### A table of defect formation energy and maximum gap near the Fermi level for caesium vacancies

Here we have 7 caesium vacancies. For each one the table gives the defect formation energy and maximum gap near the Fermi level. These are calculated values, from r2SCAN runs in the unnamed plane-wave code.

| crystal | crystal structure | defect | defect formation energy (eV) | max. gap near the Fermi level (eV) |
|---|---|---|---|---|
| CsVBr3 | P6_3/mmc | Cs vacancy, cell of 29 atoms | 3.1 | 1.505 |
| ThCs2Cl6 | P-3m1 | Cs vacancy, cell of 26 atoms | 6.3 | 5.165 |
| Cs3NbO8 | I-42m | Cs vacancy (12-fold site), cell of 47 atoms | 4.3 | 3.199 |
| CsGeI3 | R3m | Cs vacancy, cell of 44 atoms | 4.1 | 1.262 |
| Cs2SiF6 | Fm-3m | Cs vacancy, cell of 35 atoms | 7.9 | 8.241 |
| CsCl | CsCl type | Cs vacancy, cell of 31 atoms | 0.8 | 6.018 |
| Cs2SnI5Br | I4mm | Cs vacancy, cell of 35 atoms | 4.8 | 0.613 |

Now compare maximum gap near the Fermi level and defect formation energy. In this table there is no clear relation between them. In this set, the Cs vacancy in Cs2SiF6 has the largest maximum gap near the Fermi level: 8.241 eV. The Cs vacancy in Cs2SnI5Br lies at the other end, with 0.613 eV.

The defect energies refer to exchange of atoms with the pure elements. The defects themselves are neutral.